## Table of ionisation energy, electron affinity and band gap for films with (11-20) faces that contain arsenic

Calculations with PBEsol+D3 in GPAW 26.7.0 gave ionisation energy, electron affinity and band gap for 8 films with (11-20) faces that contain arsenic. The table collects the results. These calculations start from structures relaxed with PBE.

\begin{tabular}{lrrrrr}
\hline
crystal & crystal structure & film & ionisation energy (eV) & electron affinity (eV) & band gap (eV) \\
\hline
Al5Ga5Sb4As6(11-20) & – & 10 Å, Sb at the surface & 4.67 & 4.32 & 0.3 \\
Ga2AsN(11-20) & R3m & 7.3 Å & 4.90 & 4.40 & 0.5 \\
GaInSbAs(11-20) & R3m & 4.4 Å & 4.98 & 3.64 & 1.3 \\
GaInAs2(11-20) & R3m & 6.3 Å & 5.03 & 4.62 & 0.4 \\
In2AsP(11-20) & R3m & 10.7 Å & 5.04 & 4.28 & 0.8 \\
AlGaInAs3(11-20) & P3m1 & 6.2 Å & 5.17 & 4.76 & 0.4 \\
GaAlAs2(11-20) & – & 10 Å, As at the surface & 5.18 & 4.40 & 0.8 \\
AlIn2AsP2(11-20) & P3m1 & 8.3 Å & 5.27 & 3.89 & 1.4 \\
\hline
\end{tabular}

At 1.4 eV, AlIn2AsP2(11-20) has the largest band gap in the table. At the other end stands Al5Ga5Sb4As6(11-20), with 0.3 eV. The table shows a tendency. As the electron affinity grows, the band gap mostly falls. Compare Ga2AsN(11-20) with Al5Ga5Sb4As6(11-20). The electron affinity of Ga2AsN(11-20) is larger: 4.40 eV against 4.32 eV. The band gap of Ga2AsN(11-20) is larger: 0.5 eV against 0.3 eV. Compare Al5Ga5Sb4As6(11-20) and In2AsP(11-20). Their electron affinity is almost equal: 4.32 eV and 4.28 eV. Their band gap is not: 0.3 eV and 0.8 eV.